Worked example: minimum direct gaps of crystals of three elements

Consider the 7 crystals of three elements in the table below, whose minimum direct gaps have been obtained from r2SCAN calculations run in GPAW. Before these calculations, the structures were relaxed with PBE, a different method. Note that the column for the mean atomic mass comes from the formula alone and not from the calculations.

```
crystal           minimum direct gap (eV)  mean atomic mass (u)
Tl2BrCl (P4/mmm)                    2.436                 131.0
Li3PTe4 (I-42m)                     1.261                  70.3
K8Te3Se (Pm-3m)                     2.491                  64.5
HfSnO4 (P-4m2)                      2.497                  60.2
HfGeO4 (P-4m2)                      1.434                  52.5
InAlN2 (P4/mmm)                     2.731                  42.5
Si4SnC5 (P3m1)                      2.894                  29.1
```

As a rule, though not without exceptions, a larger minimum direct gap goes together with a lower mean atomic mass in this table. One exception is K8Te3Se compared with HfGeO4. Its minimum direct gap of 2.491 eV exceeds the 1.434 eV of HfGeO4, while its mean atomic mass of 64.5 u is higher than the 52.5 u of HfGeO4. The minimum direct gap is largest for Si4SnC5, at 2.894 eV, and smallest for Li3PTe4, at 1.261 eV.